### Calculated minimum direct gap and effective electron mass of crystals that contain hafnium

The minimum direct gap and effective electron mass in this table belong to 6 crystals that contain hafnium and result from calculations with PW91 in FLEUR MaX-R8.1. You start from structures that were already relaxed with PBEsol. You do not need a calculation for the mean atomic mass, since the formula already gives it.

```
crystal           structure  minimum direct gap (eV)  electron mass (mₑ)  mean atomic mass (u)
HfPbO3     cubic perovskite                      2.5               0.272                  86.7
Lu2Hf2O7              Fd-3m                      2.5               0.534                  74.4
BaSrHf2O6            P4/mmm                      3.9               0.472                  67.8
HfSiC2               P6_3mc                      1.1               0.315                  57.6
HfTiSn2O8               P-1                      2.1               1.032                  49.3
Ca2ZrHfO6            P4/mmm                      3.8               0.516                  44.6
```

If you sort by minimum direct gap, the mean atomic masses come out with no clear pattern.

Keep in mind that the calculations say nothing about whether each crystal can actually be made, and some exist only on paper.